# Single layers: effective electron mass and effective hole mass

For 7 single layers, the effective electron mass and effective hole mass were computed at the PBE level with GPAW. The table gives the results. Structures used here come from earlier relaxations with LDA.

```
crystal      electron mass (mₑ)  hole mass (mₑ)
Pt2Sn2Se5S3                0.66            0.38
PtSnS4                     0.51            0.46
MoS2                       0.47            0.57
PtSnSe4                    0.46            0.40
SnS2                       0.40            0.46
Ba2GeSnS4                  0.30            0.30
Ga5In3Se8                  0.16            2.96
```

Of all entries, Pt2Sn2Se5S3 has the largest effective electron mass, 0.66 mₑ, and Ga5In3Se8 the smallest, 0.16 mₑ. Across the table, the effective electron mass and the effective hole mass vary without a clear connection. Averaged over the 3 crystals that contain platinum, the effective electron mass is 0.54 mₑ. The remaining crystals average 0.33 mₑ.